The values in this table were calculated, not taken from elsewhere: maximum atomic spin moment and gap between filled and empty levels for 8 point defects in crystals that contain oxygen, from vdW-DF runs in SIESTA. I used structures that had been relaxed beforehand with r2SCAN.

| crystal | crystal structure | defect | max. spin moment of an atom (μB) | gap between filled and empty levels (eV) |
|---|---|---|---|---|
| MgO | rock salt | Pt-doped, cell of 54 atoms | 1.26 | 0.94 |
| InBO3 | R-3c | B vacancy, cell of 39 atoms | 0.86 | 0.54 |
| CaMoO4 | I4_1/a | 12.5% N | 0.64 | 0.48 |
| Mg14Ge5O24 | Pbam | Mg vacancy (site 6 of 6), cell of 85 atoms | 0.49 | 0.05 |
| In2Ge2O7 | Fd-3m | Ge vacancy, cell of 43 atoms | 0.56 | 0.00 |
| Mg2TiGeO6 | R3 | Ga-doped, cell of 40 atoms | 0.11 | 0.00 |
| Sr3V2O8 | R-3m | Mo-doped, cell of 26 atoms | 0.59 | 0.00 |
| TaInO4 | P2/c | Zn-doped, cell of 24 atoms | 0.11 | 0.00 |

For the 3 crystals that contain germanium, the gap between filled and empty levels averaged 0.02 eV, compared with 0.39 eV for the remaining ones. Crystals with a larger maximum atomic spin moment mostly had a larger gap between filled and empty levels as well. Mo-doped Sr3V2O8 and the Mg vacancy in Mg14Ge5O24 did not fit this. The maximum atomic spin moment of Mo-doped Sr3V2O8 was larger (0.59 μB against 0.49 μB), but its gap between filled and empty levels was smaller, 0.00 eV against 0.05 eV.